Data for crystals with the rock-salt structure: formation energy, density, Fermi velocity and lattice parameter a

Listed below are the formation energy, density, Fermi velocity and lattice parameter a of 6 crystals with the rock-salt structure. All values were obtained from calculations with vdW-DF-cx in VASP.

```
crystal  formation energy (eV/atom)  density (g/cm³)  mean Fermi velocity (×10⁵ m/s)   a (Å)
SiSn                         0.2614              5.5                            12.7  5.6116
BeTe                         0.0557              5.9                             6.7  5.3462
InSe                        −0.4529              6.5                             8.5  5.8365
InTe                        −0.2954              6.8                             9.8  6.1855
MoP                         −0.0264              7.1                             3.8  4.9170
ScBi                        −0.7320              8.0                             6.4  5.9557
```

A higher density tends to go with a lower formation energy in this table. MoP and InSe run against this tendency. Although MoP has the higher density (7.1 g/cm³, compared with 6.5 g/cm³ for InSe), its formation energy of −0.0264 eV/atom is higher than the −0.4529 eV/atom of InSe. The density ranges from 5.5 g/cm³ for SiSn to 8.0 g/cm³ for ScBi.